Calculated lattice parameter a and minimum optical phonon frequency of crystals of space group P-4m2 that contain bismuth

In this round I calculated lattice parameter a and minimum optical phonon frequency for 6 crystals of space group P-4m2 that contain bismuth using MACE with MACE-MPA-0, and I list the values here.

| crystal | a (Å) | min. optical phonon at Γ (cm⁻¹) |
|---|---|---|
| BiSbO4 | 3.6968 | -139.8 |
| Zr2AlBiTe2 | 4.0099 | 69.3 |
| Zr2GaBiTe2 | 4.0249 | 65.9 |
| Zr2InBiTe2 | 4.1527 | 58.5 |
| Ca2FeMoBi4 | 4.4577 | -92.4 |
| AlGaBi2 | 4.5351 | 52.0 |

Among these results, BiSbO4 has the lowest minimum optical phonon frequency (-139.8 cm⁻¹) and Zr2AlBiTe2 the highest minimum optical phonon frequency (69.3 cm⁻¹). In this table, the minimum optical phonon frequency and the lattice parameter a show no clear connection. Replacing one element by the members below it in its group lowers the minimum optical phonon frequency at every step: Zr2AlBiTe2 69.3 cm⁻¹, Zr2GaBiTe2 65.9 cm⁻¹, Zr2InBiTe2 58.5 cm⁻¹. In the table of phonon frequencies, I list imaginary frequencies as negative numbers. A negative entry therefore means that the structure is not stable in this form.